The table below lists the density of states near the Fermi level and volume per atom of 14 crystals that contain tin, calculated at the LAK level with VASP 6.6.1. The mean atomic mass is not a calculated result: it follows directly from the chemical formula.

```
crystal       structure  DOS within 0.2 eV of the Fermi level (states/eV per atom)  volume per atom (Å³)  mean atomic mass (u)
Mg2Sn      antifluorite                                                      0.062                  26.6                  55.8
HfSnSe4            Cmmm                                                      0.104                  27.6                 102.2
Ba2RuSnO6        P4/mmm                                                      0.218                  14.0                  59.0
Cu3Au3Sn2          R-3m                                                      0.255                  18.0                 127.4
PtSn2          fluorite                                                      0.291                  23.4                 144.2
SrPtSn3            I4mm                                                      0.307                  27.5                 127.8
CuSn          NiAs type                                                      0.313                  19.8                  91.1
GeSn               Fmmm                                                      0.367                  25.3                  95.7
Zr3GeSn2             Cm                                                      0.398                  22.8                  97.3
SiSn          NiAs type                                                      0.444                  23.3                  73.4
Si2Sn      antifluorite                                                      0.490                  23.3                  58.3
SnSb             P4/mmm                                                      0.570                  31.2                 120.2
Ge3Sn             Fm-3m                                                      0.586                  21.9                  84.1
Ni3Sn             Fm-3m                                                      0.724                  13.2                  73.7
```

Comparing density of states near the Fermi level with volume per atom across the table shows no obvious pattern. SrPtSn3 and CuSn are almost level on density of states near the Fermi level, at 0.307 states/eV per atom and 0.313 states/eV per atom, yet the volume per atom is 27.5 Å³ for the one and 19.8 Å³ for the other.